This entry holds the volumes per atom of 11 crystals of space group P-43m, as calculated with TM in VASP. The mean atomic mass column comes from the formulas, not from the calculations.

| crystal | volume per atom (Å³) | mean atomic mass (u) |
|---|---|---|
| Ca4H7F | 13.08 | 15.53 |
| Ca4H3F5 | 13.35 | 21.53 |
| Si4GeC3 | 12.49 | 27.63 |
| Si4Ge3C | 17.74 | 42.78 |
| MgCd3S4 | 24.42 | 61.22 |
| Cu3AsSe4 | 21.05 | 72.68 |
| Mg3ZnTe4 | 31.80 | 81.09 |
| Sn7C | 29.10 | 105.37 |
| Zn3HgTe4 | 29.52 | 113.39 |
| Zn3PbTe4 | 32.16 | 114.22 |
| ZnPb3Te4 | 41.48 | 149.67 |

Broadly, a larger volume per atom comes with a higher mean atomic mass in this table, although the pattern is not strict. The tendency does not hold for Ca4H7F and Si4GeC3. Although Ca4H7F has the larger volume per atom, 13.08 Å³ compared with 12.49 Å³, its mean atomic mass of 15.53 u is lower than the 27.63 u of Si4GeC3. The 4 crystals that contain tellurium have a mean volume per atom of 33.74 Å³, the others one of 18.75 Å³. Of all entries, ZnPb3Te4 shows the largest volume per atom (41.48 Å³) and Si4GeC3 the smallest (12.49 Å³).